The table lists the maximum shift of a host atom, defect formation energy and outward shift of the neighbours of 6 point defects in crystals that contain germanium, calculated with MACE-MPA-0 in MACE 0.3.16.

```
crystal,crystal structure,defect,max. shift of a host atom (Å),defect formation energy (eV),mean outward shift of neighbours (Å)
Si9GeSn4,R3m,"Sn vacancy (site 1 of 4), cell of 41 atoms",0.6,-0.40,-0.47
Si3Ge5,P3m1,"Ge vacancy (site 3 of 5), cell of 31 atoms",0.3,1.98,-0.28
Rb4GeS4,P-43m,"S vacancy, cell of 35 atoms",0.4,1.66,0.04
Mg2SiGeO6,R3,"O vacancy (site 1 of 2), cell of 39 atoms",0.3,6.55,0.05
Si3Ge3N8,P-6,"Si-on-N antisite (next to 2 Ge and 1 Si), cell of 28 atoms",0.2,5.10,0.05
CdCu2GeSe4,I-42m,"Ge-on-Cu antisite, cell of 32 atoms",0.3,1.22,0.28
```

Crystals with a larger maximum shift of a host atom mostly have a lower defect formation energy. Compare the S vacancy in Rb4GeS4 with the Ge-on-Cu antisite in CdCu2GeSe4: the maximum shift of a host atom is 0.4 Å and 0.3 Å respectively, so the S vacancy in Rb4GeS4 has the larger maximum shift of a host atom, yet its defect formation energy is higher (1.66 eV against 1.22 eV). At 6.55 eV, the defect formation energy of the O vacancy in Mg2SiGeO6 is the highest in the table. That of the Sn vacancy in Si9GeSn4, -0.40 eV, is the lowest. Energies are given for neutral defects, taking the pure elements as the source and sink of atoms.